For 12 crystals of three elements, the minimum optical phonon frequency, elastic constant C11 and Debye temperature were calculated with SevenNet-l3i5, using SevenNet. The results are given in the following table.

```
crystal	min. optical phonon at Γ (cm⁻¹)	C11 (GPa)	elastic Debye temperature (K)
Si4SnC5 (P3m1)	97	368	752.5
VMoN2 (P3m1)	92	440	636.0
Al3AsP2 (P3m1)	79	143	439.8
Al2Co3Cu3 (R-3m)	102	300	343.8
Sr2NF (Fd-3m)	85	89	331.6
Zn2SeS (P-4m2)	78	106	281.4
FeCoSn2 (P6/mmm)	45	173	278.4
Ni2IrSi6 (I4/mmm)	83	200	277.6
Y6Al2C (Fm-3m)	-46	73	231.6
CoPt2Si6 (P-3m1)	39	177	223.1
LiInTe2 (R-3m)	31	52	165.9
Hg6Sb3As (R-3m)	-40	38	69.1
```

The data show that a higher Debye temperature is usually found alongside a higher minimum optical phonon frequency. Compared with VMoN2, Al2Co3Cu3 has a higher minimum optical phonon frequency, 102 cm⁻¹ against 92 cm⁻¹. Its Debye temperature, however, is lower: 343.8 K against 636.0 K. Of all entries, Al2Co3Cu3 has the highest minimum optical phonon frequency (102 cm⁻¹) and Y6Al2C the lowest (-46 cm⁻¹). In the phonon data tabulated below, imaginary frequencies appear with a negative sign. A structure with such a frequency is not stable in this form.